Lattice parameter b and linear thermal expansion coefficient at 300 K across crystals of space group Cm that contain selenium

The table holds calculated lattice parameter b and linear thermal expansion coefficient at 300 K for 8 crystals of space group Cm that contain selenium. All runs used PET-OMAD-S in UPET.

| crystal | b (Å) | linear thermal expansion at 300 K (×10⁻⁶/K) |
|---|---|---|
| Mg2TeSe | 4.40 | 3.4 |
| MgZnSe2 | 4.08 | 4.9 |
| Cd4TeSe3 | 4.37 | 4.3 |
| Na2In2SeS3 | 3.84 | 21.2 |
| Cd4Te3Se | 4.51 | 4.5 |
| ZnCdSe2 | 4.12 | 6.6 |
| Zn3CdSe4 | 4.05 | 6.7 |
| Mg4Te3Se | 4.48 | 5.9 |

- Where the lattice parameter b is larger, the linear thermal expansion coefficient at 300 K is usually smaller.
- Cd4Te3Se and Mg2TeSe do not fit the tendency. With 4.51 Å against 4.40 Å, Cd4Te3Se has the larger lattice parameter b, while its linear thermal expansion coefficient at 300 K of 4.5 ×10⁻⁶/K is larger than the 3.4 ×10⁻⁶/K of Mg2TeSe.
- The crystals that contain tellurium, 4 in number, average 4.5 ×10⁻⁶/K in linear thermal expansion coefficient at 300 K, while the rest average 9.8 ×10⁻⁶/K.
- I find the largest linear thermal expansion coefficient at 300 K for Na2In2SeS3 (21.2 ×10⁻⁶/K) and the smallest for Mg2TeSe (3.4 ×10⁻⁶/K).